I ran LAK calculations in VASP for 15 crystals of space group P3m1 that contain tin, and the table gives the volumes per atom that came out of them. The mean atomic mass is given by the formula and does not depend on the calculations.

| crystal | mean atomic mass (u) | volume per atom (Å³) |
|---|---|---|
| InNiAu2Sn | 137.2 | 21.4 |
| InAuPd3Sn | 125.0 | 18.5 |
| CuAuSn2 | 124.5 | 22.2 |
| Si3Sn2Pb3 | 117.9 | 33.2 |
| Ta4PtSnC4 | 108.6 | 16.3 |
| SiGeSn2 | 84.5 | 29.4 |
| Si5Sn7 | 80.9 | 29.9 |
| Si3Ge3Sn2 | 67.4 | 25.6 |
| SnC | 65.4 | 16.6 |
| Si5Sn3 | 62.1 | 26.0 |
| Ge3Sn2C3 | 61.4 | 17.7 |
| Si2Sn | 58.3 | 25.5 |
| Si3Ge2Sn | 58.0 | 24.2 |
| Si4GeSn | 50.6 | 23.5 |
| MgSnN2 | 42.8 | 14.2 |

In this table I see no clear relation between the volume per atom and the mean atomic mass.